### Calculated change in volume per atom, substitution energy and density of states near the Fermi level for silicon-doped crystals

We report the change in volume per atom, substitution energy and density of states near the Fermi level of 9 silicon-doped crystals. Each value was calculated with PBEsol, as implemented in the unnamed plane-wave code.

| crystal | crystal structure | defect | change in volume (%) | substitution energy (eV) | DOS within 0.4 eV of the Fermi level (states/eV per atom) |
|---|---|---|---|---|---|
| AlAs | NiAs type | Si-doped, cell of 72 atoms | 0.06 | 1.252 | 0.256 |
| FeNi3 | Cu3Au type | Si-doped, cell of 32 atoms | 0.31 | -0.907 | 0.944 |
| TiC | rock salt | Si-doped, cell of 54 atoms | 2.00 | 3.040 | 0.175 |
| Cu3SbSe4 | I-42m | Si-doped, cell of 32 atoms | -2.56 | -0.938 | 0.376 |
| Cr23C6 | Fm-3m | Si-doped, cell of 29 atoms | 3.79 | 1.892 | 0.891 |
| Pd | fcc | Si-doped, cell of 27 atoms | -0.72 | -2.149 | 1.461 |
| Ti2AlN | P6_3/mmc | Si-doped, cell of 32 atoms | -0.97 | -0.323 | 0.433 |
| InAs | rock salt | Si-doped, cell of 32 atoms | -0.25 | 0.980 | 0.543 |
| Rh | fcc | Si-doped, cell of 27 atoms | -0.41 | -1.509 | 1.298 |

The largest change in volume per atom in the set belongs to Si-doped Cr23C6, at 3.79 %, while Si-doped Cu3SbSe4 has the smallest change in volume per atom, at -2.56 %. The change in volume per atom mostly increases together with the substitution energy. Si-doped Cu3SbSe4 departs from this trend. Its substitution energy is higher than that of Si-doped Pd (-0.938 eV against -2.149 eV), yet its change in volume per atom is smaller (-2.56 % against -0.72 %). A further exception involves Si-doped Ti2AlN and Si-doped Rh: Si-doped Ti2AlN has the higher substitution energy (-0.323 eV against -1.509 eV for Si-doped Rh), while its change in volume per atom (-0.97 %) is smaller than that of Si-doped Rh (-0.41 %). Defect energies are for neutral defects, with atoms exchanged with the pure elements.